**Crystals of space group Pm that contain phosphorus: shear modulus and lattice parameter b**

The values in the following table, the shear modulus and lattice parameter b of 12 crystals of space group Pm that contain phosphorus, were obtained from PBE calculations in VASP 6.6.1.

| crystal | shear modulus (GPa) | b (Å) |
|---|---|---|
| In4Sb2AsP | 20.9 | 4.490 |
| Al2In2Sb2AsP | 26.6 | 4.326 |
| AlInSbP | 28.5 | 4.290 |
| AlIn3As3P | 29.9 | 4.252 |
| Al2In2SbAs2P | 30.6 | 4.239 |
| Al2Ga2Sb2AsP | 32.9 | 4.189 |
| Al3GaSb2AsP | 34.8 | 4.186 |
| AlGaSbP | 33.6 | 4.149 |
| Al2AsP | 43.3 | 3.972 |
| Al4AsP3 | 41.2 | 3.927 |
| Al3InP2N2 | 57.0 | 3.584 |
| Al3BP2N2 | 71.7 | 3.377 |

Crystals with a larger lattice parameter b tend to have a lower shear modulus. One exception is Al3GaSb2AsP, which has a larger lattice parameter b than AlGaSbP (4.186 Å against 4.149 Å) but a higher shear modulus (34.8 GPa against 33.6 GPa).

Calculations of this kind do not tell us whether all of these crystals can actually be made, and some of them exist only on paper.